Volume per atom and Poisson's ratio calculated for crystals of space group P6/mmm that contain zirconium

The table below lists the volume per atom and Poisson's ratio of 7 crystals of space group P6/mmm that contain zirconium. All values were calculated with PET-OMat-S in UPET.

| crystal | volume per atom (Å³) | Poisson's ratio |
|---|---|---|
| ZrCo3P2 | 12.5 | 0.33 |
| Zr | 23.2 | 0.30 |
| ZrB2 | 10.3 | 0.13 |
| ZrFe6Si6 | 12.3 | 0.29 |
| CaZrCo10 | 13.4 | 0.39 |
| ZrTi3B8 | 9.0 | 0.14 |
| ZrCo6Si6 | 12.1 | 0.25 |

Crystals with a larger volume per atom tended to have a higher Poisson's ratio as well. Zr and ZrCo3P2 went against this. With 23.2 Å³, Zr had a larger volume per atom than ZrCo3P2, which had 12.5 Å³. Even so, the Poisson's ratio of Zr, 0.30, was lower than that of ZrCo3P2, 0.33. The volume per atom ranged from 9.0 Å³ for ZrTi3B8 to 23.2 Å³ for Zr.